## Calculated density and effective electron mass for crystals that contain rubidium

Here you will find 11 crystals that contain rubidium, each with its density and effective electron mass as calculated in SIESTA 5.4.2 at the PW91 level.

```
crystal	structure	density (g/cm³)	electron mass (mₑ)
Rb2S	antifluorite	2.842	0.3
Rb2K2Se3S3	Cm	3.011	0.5
Rb4AgCl5	Immm	3.186	0.6
Rb2Se	antifluorite	3.237	0.3
Cs2Rb2Se3S3	Cm	3.586	0.6
RbAgCl2	P-3m1	3.876	0.4
Cs5RbBr6	P2/m	4.223	0.3
Rb2Ti2Au2PN3	Fmm2	4.950	0.7
Rb2HgF4	I4/mmm	4.972	0.6
CsRbCd2F6	Fm-3m	5.008	0.4
RbAuSe	Cmcm	5.957	0.5
```

Looking at the density, Rb2S is at the low end of the table with 2.842 g/cm³ and RbAuSe at the high end with 5.957 g/cm³. Sorting the crystals by effective electron mass does not bring any clear order into the density.